Computed surface energy, ionisation energy, band gap and electron affinity for a set of films that contain indium

We calculated the surface energy, ionisation energy, band gap and electron affinity of 7 films that contain indium with r2SCAN, using GPAW, and the results are collected in the following table.

| crystal | crystal structure | film | surface energy (J/m²) | ionisation energy (eV) | band gap (eV) | electron affinity (eV) |
|---|---|---|---|---|---|---|
| GaIn2SbAs2(100) | Imm2 | 8.6 Å | 0.6 | 5.101 | 1.27 | 3.827 |
| In2AsP(11-20) | R3m | 8.4 Å | 0.6 | 5.292 | 1.38 | 3.909 |
| InN(110) | zinc blende | 3.5 Å | 1.3 | 5.548 | 1.34 | 4.206 |
| InCl(001) | Cmcm | 6.8 Å | 0.2 | 5.392 | 2.29 | 3.100 |
| AlIn2SbAs2(100) | Imm2 | 4.4 Å | 0.5 | 5.338 | 1.65 | 3.686 |
| InCuTe2(110) | I-42d | 4.5 Å | 0.3 | 4.942 | 1.20 | 3.738 |
| AlIn2Sb3(010) | Imm2 | 13.6 Å | 0.5 | 4.824 | 1.07 | 3.754 |

Of all entries, InN(110) shows the highest surface energy, 1.3 J/m², and InCl(001) the lowest, 0.2 J/m². The data suggest that the surface energy is generally higher in crystals whose electron affinity is larger. One departure from the trend involves InCuTe2(110) and AlIn2SbAs2(100): InCuTe2(110) has the larger electron affinity of the two (3.738 eV versus 3.686 eV) but the lower surface energy (0.3 J/m² versus 0.5 J/m²).